## Calculated longitudinal speed of sound, Grüneisen parameter and volume per atom for crystals with the half-Heusler structure

Below you'll find longitudinal speed of sound, Grüneisen parameter and volume per atom for 12 crystals with the half-Heusler structure. These are calculated values. I used VASP with PBEsol.

```
crystal,longitudinal speed of sound (km/s),Grüneisen parameter at 300 K,volume per atom (Å³)
NbFeAs,6.46,1.603,14.898
MgNiP,6.22,2.180,14.228
VRuSi,6.16,1.495,15.103
ZrPdSi,5.88,1.543,18.319
ScNiSb,5.58,1.598,18.324
LiInSi,5.17,1.258,19.829
ScCuSn,5.16,1.553,19.388
HfNiGe,5.14,1.522,16.119
TiIrSb,5.00,1.653,18.966
LuNiSb,4.47,1.647,19.706
MgPdSb,4.46,1.781,20.502
MgAuSb,3.72,1.894,22.372
```

The volume per atom ranges from 14.228 Å³ for MgNiP to 22.372 Å³ for MgAuSb. Volume per atom and longitudinal speed of sound tend to go opposite ways. Where the volume per atom is larger, the longitudinal speed of sound is usually lower. It doesn't hold for every pair. LiInSi has a volume per atom of 19.829 Å³ and TiIrSb one of 18.966 Å³. Still, the longitudinal speed of sound of LiInSi (5.17 km/s) is higher than that of TiIrSb (5.00 km/s).